Calculated effective hole mass, volume per atom and effective electron mass of crystals of space group Cm

The following table gives calculated values of the effective hole mass, volume per atom and effective electron mass for 12 crystals of space group Cm. All calculations were carried out with r2SCAN in the unnamed plane-wave code.

```
crystal,hole mass (mₑ),volume per atom (Å³),electron mass (mₑ)
AlIn4Sb5,0.07,33.9,0.03
Al2GaCd3Sb3Te3,0.16,32.0,0.08
Zn2TeSe,0.25,25.5,0.12
Ga3In4AsP6,0.18,23.6,0.09
Si7GeSn2,0.17,23.0,0.28
Zn2AlAgSe3S,0.45,22.8,0.16
Si3Ge11,0.11,22.2,0.16
Al3Ga2InP6,0.37,21.3,0.28
Al6As3P2N,0.40,19.6,0.24
AlGaIn2N4,0.34,13.0,0.14
AlGa3O6,3.41,10.3,0.30
SiC11,0.47,6.4,0.61
```

In most cases, a crystal with a larger effective electron mass than another had a smaller volume per atom. An exception was found in Si7GeSn2 and AlGaIn2N4. Although the effective electron mass was larger for Si7GeSn2 (0.28 mₑ) than for AlGaIn2N4 (0.14 mₑ), the volume per atom of Si7GeSn2 was larger: 23.0 Å³ against 13.0 Å³. The volume per atom ranged from 6.4 Å³ for SiC11 to 33.9 Å³ for AlIn4Sb5.